For 11 crystals of space group C2/m that contain oxygen, the band gaps were calculated with WC. The calculations were run in Quantum ESPRESSO, and the results are collected in the table. Prior to these calculations, the structures were relaxed with PBE. Mean atomic masses are taken from the formulas and are not results of the calculations.

| crystal | mean atomic mass (u) | band gap (eV) |
|---|---|---|
| Lu2O3 | 79.6 | 4.19 |
| KHf2BiO6 | 70.1 | 3.04 |
| KZr2BiO6 | 52.7 | 3.00 |
| MnCdO2 | 49.8 | 0.00 |
| LaScO3 | 46.4 | 3.68 |
| V4Ag2O11 | 35.0 | 0.67 |
| MgZnO2 | 30.4 | 2.15 |
| TiO2 | 26.6 | 2.72 |
| MgV2O6 | 24.7 | 2.41 |
| Li2V4O11 | 23.2 | 1.32 |
| Al2O3 | 20.4 | 4.31 |

The band gap of Al2O3, 4.31 eV, is the largest value in the table. At the other end, 0.00 eV is obtained for MnCdO2. In this table, band gap and mean atomic mass do not appear to be related in any clear way. Among the listed crystals, 3 contain vanadium. Their mean band gap is 1.47 eV, against 2.89 eV for the others.